The lattice parameter a and density of the 7 crystals of space group P4/mbm that contain nickel in the following table are calculated values, obtained with PET-OMat-S as implemented in UPET. Unlike the other columns, the mean atomic mass is derived from the formula rather than calculated.

\begin{tabular}{lrrr}
\hline
crystal & mean atomic mass (u) & a (Å) & density (g/cm³) \\
\hline
Sc2InNi2 & 64.42 & 7.167 & 6.2 \\
Sc2Ni2Sn & 65.20 & 7.104 & 6.3 \\
Zr2InNi2 & 82.93 & 7.209 & 8.0 \\
Hf2AlNi2 & 100.27 & 6.992 & 10.4 \\
La2InNi2 & 102.01 & 7.719 & 7.5 \\
La2Ni2Sn & 102.78 & 7.642 & 7.6 \\
Mg2NiIr5B2 & 109.00 & 9.392 & 14.1 \\
\hline
\end{tabular}

- At one end of the range stands Mg2NiIr5B2, whose lattice parameter a of 9.392 Å is the largest in the table, and at the other end Hf2AlNi2, with 6.992 Å.
- The lattice parameter a and the mean atomic mass tend to rise together: where the lattice parameter a is larger, the mean atomic mass is mostly higher too.
- The tendency does not hold for every pair. Sc2InNi2 has the larger lattice parameter a (7.167 Å against 6.992 Å for Hf2AlNi2), yet its mean atomic mass of 64.42 u is lower than that of Hf2AlNi2, at 100.27 u.
- Similar lattice parameters a, 7.167 Å for Sc2InNi2 and 7.209 Å for Zr2InNi2, go here with distinctly different mean atomic masses, 64.42 u and 82.93 u.